We calculated the band gaps of 18 crystals of three elements with rSCAN, using GPAW, and collected the results in the table below. Before these calculations, all structures were relaxed with rev-vdW-DF2. The mean atomic mass is not a calculated result. It follows directly from the formula.

| crystal | structure | band gap (eV) | mean atomic mass (u) |
|---|---|---|---|
| Ge2As2Te5 | P-3m1 | 0.284 | 103.68 |
| BePbS2 | P3m1 | 0.569 | 70.08 |
| In2Ge2O5 | P-3m1 | 0.529 | 50.54 |
| TiSnTe4 | P2/m | 0.000 | 112.83 |
| B6PN5 | R32 | 2.134 | 13.82 |
| WSbS3 | P3m1 | 0.000 | 80.36 |
| WSnTe4 | P3m1 | 0.000 | 135.49 |
| ReSnTe4 | P-6m2 | 0.000 | 135.89 |
| Zn2GeS3 | P3m1 | 1.111 | 49.93 |
| B2SbN3 | P3m1 | 0.000 | 30.90 |
| CdPtCl6 | R-3m | 1.917 | 65.02 |
| Hf4Se7S | P3m1 | 0.660 | 108.23 |
| PbIBr | R3m | 2.749 | 138.00 |
| HfWS4 | P-6m2 | 0.000 | 81.76 |
| Ti3Te2Se4 | P-3m1 | 0.000 | 79.41 |
| Ga2Ge2O5 | P-3m1 | 0.818 | 40.52 |
| GaSBr | Pmmn | 1.758 | 60.56 |
| Al2Ge2O5 | P-3m1 | 0.000 | 31.02 |

For the series Al2Ge2O5 0.000 eV, Ga2Ge2O5 0.818 eV, In2Ge2O5 0.529 eV, going down the group does not move the band gap consistently up or down. For this set of crystals, knowing the band gap tells us little about the mean atomic mass. On average, the band gap is 0.057 eV for the 5 crystals that contain tellurium and 0.942 eV for all others.